The following table gives the densities of states near the Fermi level for 13 crystals of space group P-6m2. The values are results of r2SCAN calculations run in VASP. The geometries were not optimized with the present method. They had been relaxed with rev-vdW-DF2 in advance. Mean atomic masses are also listed. They follow from the formula of each crystal rather than from the calculations.

| crystal | DOS within 0.2 eV of the Fermi level (states/eV per atom) | mean atomic mass (u) |
|---|---|---|
| B3SbN4 | 0.282 | 26 |
| ZnSiN2 | 0.377 | 30 |
| ZnGeN2 | 0.375 | 42 |
| ZnSnN2 | 0.192 | 53 |
| NbWP2Cl2 | 0.494 | 68 |
| ReMoS4 | 0.394 | 68 |
| WPCl | 0.619 | 83 |
| NbTeS | 1.144 | 84 |
| MoAsI | 1.007 | 99 |
| RuWP2I2 | 0.781 | 100 |
| WAsI | 0.910 | 129 |
| MoBiI | 1.103 | 144 |
| WMoBi2I2 | 1.057 | 159 |

Ordering the crystals by density of states near the Fermi level shows that the mean atomic mass mostly follows. Those with a higher density of states near the Fermi level usually have a higher mean atomic mass. Against this tendency, NbTeS has a higher density of states near the Fermi level than WAsI (1.144 states/eV per atom and 0.910 states/eV per atom) but a lower mean atomic mass (84 u and 129 u). Another case of this kind concerns ZnSiN2 and ZnSnN2. The density of states near the Fermi level of ZnSiN2, at 0.377 states/eV per atom, is higher than the 0.192 states/eV per atom found for ZnSnN2. Nevertheless, its mean atomic mass is lower, with 30 u compared with 53 u. The crystals NbTeS and ZnSnN2 mark the two ends of the range in density of states near the Fermi level, with 1.144 states/eV per atom and 0.192 states/eV per atom, respectively.